Calculated with rSCAN in GPAW: ionisation energy, minimum direct gap and electron affinity of 11 films that contain oxygen. These calculations used structures already relaxed with PBEsol.

| crystal | crystal structure | film | ionisation energy (eV) | minimum direct gap (eV) | electron affinity (eV) |
|---|---|---|---|---|---|
| TiO2(100) | P4_2/mnm | 6.9 Å | 8.26 | 2.542 | 5.71 |
| Ga2O3(0001) | R-3c | 9.0 Å | 7.41 | 3.614 | 3.83 |
| AlGaO3(100) | C2/m | 17.5 Å | 7.26 | 3.902 | 3.36 |
| Al2O3(001) | C2/m | 10.9 Å | 6.98 | 3.449 | 3.53 |
| Lu2O3(0001) | P-3m1 | 5.7 Å | 6.79 | 4.250 | 2.81 |
| LiAlO2(001) | P4_12_12 | 9.4 Å | 6.68 | 4.487 | 2.20 |
| GaInO3(0001) | R-3 | 18.8 Å | 6.56 | 2.319 | 4.24 |
| Sc2GaInO6(10-10) | P-3m1 | 8.7 Å | 6.21 | 2.619 | 3.69 |
| HfO2(100) | P4_2/nmc | 10.7 Å | 6.04 | 4.323 | 1.76 |
| ZnO(001) | rock salt | 10.7 Å | 5.33 | 2.870 | 3.97 |
| GaInCu2O4(10-10) | P-3m1 | 10.9 Å | 5.15 | 1.020 | 4.52 |

- 8.26 eV for TiO2(100) is the highest ionisation energy listed. The lowest is 5.15 eV, for GaInCu2O4(10-10).
- No clear link between minimum direct gap and ionisation energy appears here.
- Averaged over the 3 crystals that contain indium, the ionisation energy comes to 5.97 eV. Over the others it comes to 6.84 eV.